Computed density of states near the Fermi level and defect formation energy of point defects in crystals that contain rhenium

For 14 point defects in crystals that contain rhenium, the density of states near the Fermi level and defect formation energy given below were computed with VASP at the PBEsol level.

| crystal | crystal structure | defect | DOS within 0.4 eV of the Fermi level (states/eV per atom) | defect formation energy (eV) |
|---|---|---|---|---|
| ReO3 | ReO3 type | Re vacancy, cell of 31 atoms | 0.42 | 12.1 |
| ReWO6 | Cmmm | O vacancy (site 6 of 6), cell of 23 atoms | 0.27 | 4.0 |
| Ru3Re | P6_3/mmc | Re vacancy, cell of 23 atoms | 0.89 | 3.8 |
| Ti2ReB2 | P4/mbm | Re vacancy, cell of 29 atoms | 0.41 | 3.7 |
| RuRe | R-3m | Re vacancy, cell of 31 atoms | 0.99 | 3.1 |
| NbRe3Te4S4 | R3m | Te vacancy (next to 3 Re), cell of 23 atoms | 0.45 | 2.7 |
| Nb3ReSe8 | – | Se vacancy (site 2 of 4), sheet, cell of 35 atoms | 0.46 | 2.6 |
| Re2N | P6_3/mmc | N interstitial, cell of 25 atoms | 0.40 | 2.6 |
| RuReB4 | P-6m2 | B vacancy (site 1 of 2), cell of 23 atoms | 0.28 | 2.4 |
| ReMoTe2S2 | Imm2 | Re vacancy, cell of 23 atoms | 0.40 | 2.4 |
| ReMoS4 | – | S vacancy (next to 2 Mo and 1 Re), sheet, cell of 35 atoms | 0.33 | 1.3 |
| Hf9Re4O3 | P6_3/mmc | Re interstitial, cell of 33 atoms | 0.61 | 1.1 |
| Ti5Re24 | I-43m | Re-on-Ti antisite (next to 12 Re and 4 Ti), cell of 29 atoms | 0.87 | 0.5 |
| ReW3 | Pm-3n | Re-on-W antisite, cell of 32 atoms | 0.71 | 0.2 |

No consistent trend connects the density of states near the Fermi level with the defect formation energy in the present data. The density of states near the Fermi level ranges from 0.27 states/eV per atom for the O vacancy in ReWO6 to 0.99 states/eV per atom for the Re vacancy in RuRe. Each defect is taken to be neutral, and its energy is defined relative to the pure elements with which atoms are exchanged.